Crystals that contain cobalt: mean nearest-neighbour distance and formation energy

The following table gives mean nearest-neighbour distance and formation energy for each of 16 crystals that contain cobalt, as calculated at the PBE level in SIESTA.

| crystal | structure | mean nearest-neighbour distance (Å) | formation energy (eV/atom) |
|---|---|---|---|
| CoGe | CsCl type | 2.5435 | 0.0392 |
| Co3NiSi8 | R-3m | 2.3127 | −0.4284 |
| YVCoAu | Amm2 | 2.4919 | −0.0078 |
| CoPdSiGe | Pmn2_1 | 2.3793 | −0.3290 |
| Co4Si3Ge | R3 | 2.3400 | −0.4472 |
| Al2FeCo | Heusler | 2.4793 | −0.4343 |
| Ti2CoRuSi8 | P2/m | 2.4303 | −0.3192 |
| TiAl8Co4 | I4/mmm | 2.5098 | −0.4460 |
| CoNi4Pt3Si8 | Pm | 2.3334 | −0.5481 |
| CoNi3Ge4 | Pm | 2.3619 | −0.2207 |
| Al2CoNi2 | Imm2 | 2.4204 | −0.2554 |
| CoSi | Pnma | 2.2896 | −0.4967 |
| CoCu3 | P-6m2 | 2.5267 | 0.0841 |
| Co3NiSi8 | Cmmm | 2.3208 | −0.4388 |
| TiCoRuSi6 | I4mm | 2.4247 | −0.3142 |
| Co4Ni2PtIrSi8 | Cm | 2.3098 | −0.5519 |

The formation energy and the mean nearest-neighbour distance tend to rise together: a higher formation energy usually comes with a larger mean nearest-neighbour distance. An exception is found in CoNi3Ge4 and TiAl8Co4. The formation energy is −0.2207 eV/atom for CoNi3Ge4 and −0.4460 eV/atom for TiAl8Co4, so CoNi3Ge4 has the higher formation energy, while its mean nearest-neighbour distance, 2.3619 Å, is smaller than that of TiAl8Co4, 2.5098 Å. Of all entries, CoSi shows the smallest mean nearest-neighbour distance, 2.2896 Å, and CoGe the largest, 2.5435 Å.